I ran SCAN+rVV10 calculations in VASP for 9 crystals that contain oxygen, and the table collects the resulting volume per atom and density.

```
crystal          volume per atom (Å³)  density (g/cm³)
SnO (Pmn2_1)                   18.683              6.0
SeO2 (Aea2)                    15.360              4.0
SnO2 (I4_1/amd)                13.543              6.2
Ti3SnO8 (C222)                 11.992              4.5
TaO2 (P4_2/mnm)                11.613             10.1
V2O5 (P2_1/m)                  11.029              3.9
HfO2 (Pca2_1)                  10.828             10.8
HfO2 (P4_2/nmc)                10.815             10.8
LiO (P4_2/mmc)                 10.205              1.9
```

The density does not say much about the volume per atom here. The two do not follow any clear pattern. Keep in mind that density is just the mean atomic mass divided by the volume per atom. If the mass is in u and the volume in Å³, a factor of 1.6605 gives g/cm³. Looking at the volume per atom, the range runs from 10.205 Å³ for LiO up to 18.683 Å³ for SnO.